This table holds the volume per atom and Debye temperature that I calculated for 12 crystals of space group Pm-3m. The calculations were done with PBEsol in GPAW.

```
crystal   volume per atom (Å³)  elastic Debye temperature (K)
Zn3PbTe4                 25.46                         213.15
Cd3PbS4                  21.03                         271.02
Lu3TlC                   20.91                         310.22
Sc3PbB                   19.80                         420.01
Sc4AsP3                  18.54                         506.76
Mg3ZnS4                  17.00                         523.40
HfRh3B                   13.65                         421.62
Mg4SeO3                  12.57                         650.38
BaB6                     10.96                         815.33
SrB6                     10.38                         855.08
CaB6                     10.06                         895.20
Lu3TiH8                   9.26                         441.90
```

In most cases a larger volume per atom goes along with a lower Debye temperature. An exception is Mg4SeO3: its volume per atom (12.57 Å³) is larger than that of Lu3TiH8 (9.26 Å³), yet its Debye temperature (650.38 K) is higher than that of Lu3TiH8 (441.90 K).

I record a further deviation for Sc4AsP3 relative to HfRh3B: the volume per atom of Sc4AsP3 (18.54 Å³) is larger than that of HfRh3B (13.65 Å³), whereas the Debye temperature of Sc4AsP3 (506.76 K) is higher than that of HfRh3B (421.62 K). The series CaB6 895.20 K, SrB6 855.08 K, BaB6 815.33 K shows the Debye temperature falling at each step down the group. I find the highest Debye temperature for CaB6 (895.20 K) and the lowest for Zn3PbTe4 (213.15 K).